For 12 crystals that contain selenium, maximum zone-centre phonon frequency without LO shift, isotopically pure lattice thermal conductivity at 300 K, formation energy and minimum optical phonon frequency were calculated with PET-MAD-S 1.6 in UPET and are tabulated below.

| crystal | max. phonon at Γ, no LO shift (cm⁻¹) | lattice thermal conductivity at 300 K, single isotopes (W/(m K)) | formation energy (eV/atom) | min. optical phonon at Γ (cm⁻¹) |
|---|---|---|---|---|
| ZnHgSeS (R3m) | 289.15 | 1.8 | −0.5660 | 34.2 |
| Mg3Zn3Se2S4 (P3m1) | 406.85 | 13.0 | −1.2859 | 34.4 |
| Cd4SeS3 (Pmm2) | 289.71 | 8.0 | −0.8091 | 38.4 |
| Cd2SeS (P-4m2) | 249.90 | 9.7 | −0.7912 | 48.1 |
| ZnCdSeS (R3m) | 298.49 | 10.7 | −0.8577 | 49.2 |
| Cu2GeSe3 (Imm2) | 262.22 | 5.1 | −0.2915 | 55.0 |
| CuGeAsSe (R3m) | 284.27 | 11.8 | −0.1922 | 57.5 |
| Mg2Zn3SeS4 (I-4m2) | 396.05 | 15.3 | −1.2265 | 60.0 |
| LiGaSe2 (I-42d) | 339.37 | 9.8 | −1.0626 | 73.2 |
| Zn3Be2SeS4 (I-4m2) | 596.69 | 27.2 | −1.0380 | 75.8 |
| MgZn3Se4 (I-42m) | 298.63 | 15.4 | −1.0116 | 76.7 |
| Li2Se (antifluorite) | 336.89 | 12.4 | −1.4354 | 279.6 |

The highest isotopically pure lattice thermal conductivity at 300 K belongs to Zn3Be2SeS4 (27.2 W/(m K)), the lowest to ZnHgSeS (1.8 W/(m K)). A higher maximum zone-centre phonon frequency without LO shift mostly goes with a higher isotopically pure lattice thermal conductivity at 300 K. An exception: ZnHgSeS has the higher maximum zone-centre phonon frequency without LO shift (289.15 cm⁻¹ against 249.90 cm⁻¹ for Cd2SeS) but a lower isotopically pure lattice thermal conductivity at 300 K (1.8 W/(m K) against 9.7 W/(m K)).

Some of these crystals exist only on paper, and calculations of this kind do not show which can be made.